For 13 crystals of space group P3m1 that contain oxygen, the band gaps given below were obtained from r2SCAN+rVV10 calculations performed in VASP. Geometries were taken from a prior relaxation with r2SCAN. The mean atomic mass is not a result of the calculations but follows directly from the chemical formula.

<table>
<tr><th>crystal</th><th>band gap (eV)</th><th>mean atomic mass (u)</th></tr>
<tr><td>Zn2CdCuO4</td><td>0.0</td><td>46.34</td></tr>
<tr><td>ZnCuO2</td><td>0.0</td><td>40.23</td></tr>
<tr><td>Zn2CdSnO4</td><td>0.0</td><td>53.23</td></tr>
<tr><td>ZnCdO2</td><td>0.4</td><td>52.45</td></tr>
<tr><td>CaZn2CdO4</td><td>1.1</td><td>43.41</td></tr>
<tr><td>Si2GePbO8</td><td>1.3</td><td>38.67</td></tr>
<tr><td>MgZnO2</td><td>2.2</td><td>30.42</td></tr>
<tr><td>HfSi2GeO8</td><td>4.6</td><td>36.27</td></tr>
<tr><td>ZrSi2GeO8</td><td>4.7</td><td>29.00</td></tr>
<tr><td>ZrSi3O8</td><td>4.8</td><td>25.29</td></tr>
<tr><td>TiSi2GeO8</td><td>4.9</td><td>25.39</td></tr>
<tr><td>HfSi3O8</td><td>4.9</td><td>32.56</td></tr>
<tr><td>Si3CO8</td><td>5.7</td><td>18.69</td></tr>
</table>

For the majority of entries, a higher mean atomic mass is accompanied by a smaller band gap. Comparing ZnCdO2 with ZnCuO2 gives a counterexample. The mean atomic mass of ZnCdO2 (52.45 u) exceeds that of ZnCuO2 (40.23 u), while the band gap of ZnCdO2 (0.4 eV) is larger than that of ZnCuO2 (0.0 eV). A similar departure occurs for HfSi3O8 and ZrSi2GeO8. Although HfSi3O8 has the higher mean atomic mass (32.56 u, compared with 29.00 u for ZrSi2GeO8), the band gap of HfSi3O8 is larger, at 4.9 eV against 4.7 eV.